Calculated substitution energy and distance to the site's neighbours of phosphorus-doped crystals that contain sulfur

The substitution energy and distance to the site's neighbours of 9 phosphorus-doped crystals that contain sulfur were computed with PET-OMat-S+D3(BJ). UPET was used for all runs, and the table shows the results.

```
crystal     crystal structure                                                               defect  substitution energy (eV)  mean distance to neighbours (Å)
SnSeS                    P3m1                                            P-doped, cell of 24 atoms                      1.72                            2.615
Sn2SeS3                  P3m1                                            P-doped, cell of 24 atoms                      1.87                            2.591
ZrSnSeS3                 P3m1                                            P-doped, cell of 24 atoms                      2.09                            2.580
WMoSe2S2                 P3m1                                            P-doped, cell of 24 atoms                      1.50                            2.435
PtSnSe2S2                P3m1                                            P-doped, cell of 24 atoms                      0.65                            2.410
Ga2In2Se3S               P3m1                                            P-doped, cell of 32 atoms                      1.31                            2.387
Ga3InSe3S                P3m1                                            P-doped, cell of 32 atoms                      1.35                            2.337
Ga3InS4                  P3m1                                            P-doped, cell of 32 atoms                      1.69                            2.327
Al2CS                     R3m  P-doped, −3.6% biaxial strain in the (0001) plane, cell of 28 atoms                     -0.20                            2.263
```

Of all crystals in the table, P-doped SnSeS has the largest distance to the site's neighbours and P-doped Al2CS the smallest. The distance to the site's neighbours and the substitution energy tend to rise together. A larger distance to the site's neighbours usually comes with a higher substitution energy.

P-doped PtSnSe2S2 and P-doped Ga3InS4 break the tendency. With 2.410 Å, P-doped PtSnSe2S2 has a larger distance to the site's neighbours than P-doped Ga3InS4, which has 2.327 Å. Yet the substitution energy of P-doped PtSnSe2S2, 0.65 eV, is lower than that of P-doped Ga3InS4, 1.69 eV. Likewise, P-doped SnSeS and P-doped ZrSnSeS3 run against the tendency. For P-doped SnSeS, the distance to the site's neighbours is 2.615 Å and the substitution energy is 1.72 eV. For P-doped ZrSnSeS3, the values are 2.580 Å and 2.09 eV. So P-doped SnSeS has the larger distance to the site's neighbours but the lower substitution energy. The 4 crystals that contain tin have a mean distance to the site's neighbours of 2.549 Å. The others have a mean of 2.350 Å.

The defect energies are for neutral defects. Atoms are exchanged with the pure elements.